**A table of formation energy, maximum zone-centre phonon frequency without LO shift and minimum optical phonon frequency for crystals that contain indium**

For 12 crystals that contain indium, formation energy, maximum zone-centre phonon frequency without LO shift and minimum optical phonon frequency were computed with UPET at the PET-OMAD-S level and are collected below.

```
crystal	formation energy (eV/atom)	max. phonon at Γ, no LO shift (cm⁻¹)	min. optical phonon at Γ (cm⁻¹)
Al5InPN5 (P3m1)	-1.074	794	-25.78
ZnIn4As4S (R3m)	-0.265	298	30.15
AlIn4Sb3As2 (R3m)	-0.115	311	26.70
InAgAu4 (R3)	-0.096	152	55.78
YInSb2N4 (Pmm2)	-0.092	464	-248.94
GaInSb2 (P-4m2)	-0.087	199	44.15
GaIn3Sb4 (P3m1)	-0.069	197	28.27
GaIn4B3N8 (P3m1)	0.025	1210	-177.54
In5Sb4As (P4/mmm)	0.083	128	-26.03
InBP2 (P3m1)	0.129	692	94.91
InBAsP (P3m1)	0.130	798	-25.29
InBAs2 (R3m)	0.255	604	58.65
```

We find the lowest formation energy for Al5InPN5, −1.074 eV/atom, and the highest for InBAs2, 0.255 eV/atom. No clear relation between maximum zone-centre phonon frequency without LO shift and formation energy is apparent in this table. The 3 crystals that contain nitrogen have a mean formation energy of −0.380 eV/atom, the others −0.004 eV/atom.

Where the table lists a negative phonon frequency, the frequency is imaginary. This result implies that the crystal is not stable in the structure considered. No conclusion on whether these crystals can be made follows from the calculations, and some have never been made.